Mean nearest-neighbour distance and effective electron mass for a set of crystals of three elements

This table gives calculated values of the mean nearest-neighbour distance and effective electron mass for 15 crystals of three elements. The calculations used r2SCAN+D4 as implemented in the unnamed code. Unlike the other columns, the mean atomic mass is not calculated but taken from the formula of each crystal.

```
crystal   structure  mean nearest-neighbour distance (Å)  mean atomic mass (u)  electron mass (mₑ)
Bi4SeS5          Pm                               2.7797                 107.5               0.217
CuAg3Br4      P-43m                               2.5340                  88.3               0.210
Ga3InSe4     P2_1/m                               2.4738                  80.0               0.144
Cd5SeS4         R3m                               2.5444                  76.9               0.140
MgSbSe3         R-3                               2.5473                  76.6               0.522
CaMg2Sb2      P-3m1                               2.9209                  66.4               0.314
LiBiO3          R-3                               2.0830                  52.8               0.388
Sr2NF         Fd-3m                               2.6105                  52.1               0.402
ZnIn2O4      spinel                               2.0628                  51.3               0.216
CaMg2As2      P-3m1                               2.7201                  47.7               0.388
Ag2SO4         Fddd                               1.7361                  44.5               0.465
SrCa2O3        Immm                               2.3258                  36.0               0.414
AlGa3O6          R3                               1.8964                  33.2               0.301
Be4SO3        P-43m                               1.7466                  14.5               0.460
TeH8C13        P2/c                               1.1999                  13.3               6.619
```

The mean nearest-neighbour distance generally follows the mean atomic mass. A higher mean atomic mass usually comes with a larger mean nearest-neighbour distance, though not in every case. Ga3InSe4 and CaMg2As2 go against this tendency. The mean atomic mass of Ga3InSe4 is higher (80.0 u against 47.7 u), while its mean nearest-neighbour distance is smaller: 2.4738 Å against 2.7201 Å.